I calculated the Fermi velocities of 6 crystals that contain titanium with LDA. The program used was FLEUR. The results are collected in the table. The atomic positions and cells were relaxed with PBEsol beforehand. Unlike the other values, the mean atomic mass is not a result of the calculations. It is taken from the formula.

| crystal | structure | mean atomic mass (u) | mean Fermi velocity (×10⁵ m/s) |
|---|---|---|---|
| TiC2 | P6/mmm | 23.96 | 4.9 |
| HfTiGe2 | P-6m2 | 92.90 | 3.9 |
| HfTiC | R3m | 79.46 | 3.3 |
| TiAlCoRh | P4mm | 59.17 | 2.7 |
| TiCo | WC type | 53.40 | 2.3 |
| Ti2CuIr | P4/mmm | 87.88 | 2.1 |

Among these crystals, the Fermi velocity is highest for TiC2, with 4.9 ×10⁵ m/s. It is lowest for Ti2CuIr, with 2.1 ×10⁵ m/s. In this table, the Fermi velocity and the mean atomic mass are not clearly related.